Values of mean nearest-neighbour distance and minimum direct gap are given for 7 films that contain aluminium. All were obtained from PBEsol calculations performed with GPAW.

\begin{tabular}{lrrrr}
\hline
crystal & crystal structure & film & mean nearest-neighbour distance (Å) & minimum direct gap (eV) \\
\hline
Al4GaSb5(100) & Imm2 & 8.7 Å & 2.649 & 0.66 \\
Al2BAs3(11-20) & P3m1 & 9.5 Å & 2.245 & 0.73 \\
AlInSbP(11-20) & R3m & 10.7 Å & 2.469 & 0.85 \\
AlInS3(11-20) & R3c & 12.6 Å & 2.386 & 1.04 \\
AlGa4As5(100) & Imm2 & 4.0 Å & 2.407 & 1.62 \\
Al2O3(0001) & R-3c & 4.3 Å & 1.750 & 3.42 \\
AlF3(10-10) & R-3c & 7.1 Å & 1.726 & 6.06 \\
\hline
\end{tabular}

Al4GaSb5(100) has the largest mean nearest-neighbour distance in the table, 2.649 Å. The smallest value, 1.726 Å, belongs to AlF3(10-10). A larger minimum direct gap tends to accompany a smaller mean nearest-neighbour distance, though not in every case. Contrary to this tendency, the mean nearest-neighbour distance of AlGa4As5(100) (2.407 Å) is larger than that of Al2BAs3(11-20) (2.245 Å), even though the minimum direct gap of AlGa4As5(100) (1.62 eV) is larger than that of Al2BAs3(11-20) (0.73 eV).